## Poisson's ratio, elastic constant C11, elastic constant C44 and volume per atom of crystals that contain molybdenum

We report here the Poisson's ratio, elastic constant C11, elastic constant C44 and volume per atom of 6 crystals that contain molybdenum, as calculated at the r2SCAN+rVV10 level in the unnamed plane-wave code.

| crystal | Poisson's ratio | C11 (GPa) | C44 (GPa) | volume per atom (Å³) |
|---|---|---|---|---|
| MoB2 (P6_3/mmc) | 0.20 | 604.2 | 235.0 | 9.087 |
| AlOs2Mo (Heusler) | 0.31 | 440.3 | 155.2 | 14.197 |
| AlRu2Mo (Heusler) | 0.33 | 366.6 | 124.9 | 13.949 |
| MoTeSe (P6_3mc) | 0.21 | 154.9 | 17.4 | 22.975 |
| WMoS4 (P-6m2) | 0.22 | 244.2 | 15.7 | 18.096 |
| MoTeS (R3m) | 0.23 | 174.8 | 15.6 | 21.449 |

Broadly speaking, the volume per atom and the elastic constant C11 move in opposite directions: where the former is larger, the latter is usually lower. The comparison of AlOs2Mo with AlRu2Mo runs counter to this trend. Although AlOs2Mo has the larger volume per atom of the two (14.197 Å³ against 13.949 Å³), its elastic constant C11 is higher (440.3 GPa against 366.6 GPa). Values of the volume per atom range from 9.087 Å³ for MoB2 to 22.975 Å³ for MoTeSe.